Computed net spin moment per atom and density of states near the Fermi level, crystals of space group I4/mmm

Scope: 9 crystals of space group I4/mmm. Quantities: net spin moment per atom and density of states near the Fermi level. Method: LDA, run in FLEUR MaX-R8.1. The crystal structures were relaxed beforehand with a different method, PBE. The mean atomic mass is not a calculated result. It follows from the chemical formula.

| crystal | net moment per atom (μB) | DOS within 0.2 eV of the Fermi level (states/eV per atom) | mean atomic mass (u) |
|---|---|---|---|
| Ni2CuO3 | 0.000 | 0.9 | 38 |
| Nb2CrN3 | 0.425 | 0.5 | 47 |
| TiAl2Co2 | 0.464 | 0.9 | 44 |
| Ni3Pt2 | 0.475 | 1.8 | 113 |
| Ni3Pd | 0.560 | 1.8 | 71 |
| TiCo3 | 0.680 | 1.4 | 56 |
| Fe4CoPt3 | 1.685 | 0.9 | 108 |
| Co | 1.695 | 1.5 | 59 |
| Fe3Pt2 | 1.706 | 1.0 | 112 |

Crystals with a higher mean atomic mass mostly have a larger net spin moment per atom as well. The tendency does not hold for Ni3Pt2 and Co. Although Ni3Pt2 has the higher mean atomic mass, 113 u against 59 u, its net spin moment per atom of 0.475 μB is smaller than the 1.695 μB of Co. The net spin moment per atom ranges from 0.000 μB for Ni2CuO3 to 1.706 μB for Fe3Pt2. With a mean atomic mass of 113 u for Ni3Pt2 and 112 u for Fe3Pt2, the two are almost equal in mean atomic mass. Their net spin moment per atom, at 0.475 μB and 1.706 μB, is not. The 3 crystals that contain nickel have a mean net spin moment per atom of 0.345 μB. The others average 1.109 μB.